Distance to the site's neighbours and maximum gap near the Fermi level: results for point defects in crystals that contain sulfur

This table covers 13 point defects in crystals that contain sulfur. Listed are distance to the site's neighbours and maximum gap near the Fermi level, calculated at the LDA level with CP2K.

| crystal | crystal structure | defect | mean distance to neighbours (Å) | max. gap near the Fermi level (eV) |
|---|---|---|---|---|
| Cd4Se3S | Pm | 16.7% As | 2.5602 | 0.2 |
| MgCdS2 | R-3m | Ga-doped, cell of 28 atoms | 2.5802 | 0.8 |
| Cd3SeS2 | Cmc2_1 | 5.56% Al | 2.3533 | 0.8 |
| CdAg2SnSe2S2 | Fmm2 | 12.5% Zn | 2.3919 | 0.3 |
| BiSBr | Pnma | Cl-doped, cell of 24 atoms | 2.9000 | 1.7 |
| BiSCl | Pnma | 25% Sb | 3.0165 | 0.6 |
| GeS2 | – | 12.5% In, sheet | 2.4465 | 1.5 |
| Cd4SeS3 | P3m1 | 25% Al | 2.4348 | 0.8 |
| Sn2SeS3 | P3m1 | Ge-doped, cell of 24 atoms | 2.5041 | 0.3 |
| Zn6TeSe3S2 | Pm | P-doped, cell of 24 atoms | 2.2813 | 1.0 |
| Zn2GaCuS4 | I-42m | 12.5% Br | 2.5687 | 0.8 |
| SiS2 | CdI2 type | Ge-doped, cell of 27 atoms | 2.3584 | 1.1 |
| ZnS | zinc blende | 6.25% Br | 2.6058 | 1.9 |

The largest distance to the site's neighbours in the table belongs to BiSCl with 25% Sb at 3.0165 Å, the smallest to P-doped Zn6TeSe3S2 at 2.2813 Å. Knowing maximum gap near the Fermi level gives no clear indication of distance to the site's neighbours for these crystals. Mean distance to the site's neighbours is 2.4209 Å for the 6 crystals that contain selenium and 2.6394 Å for the rest.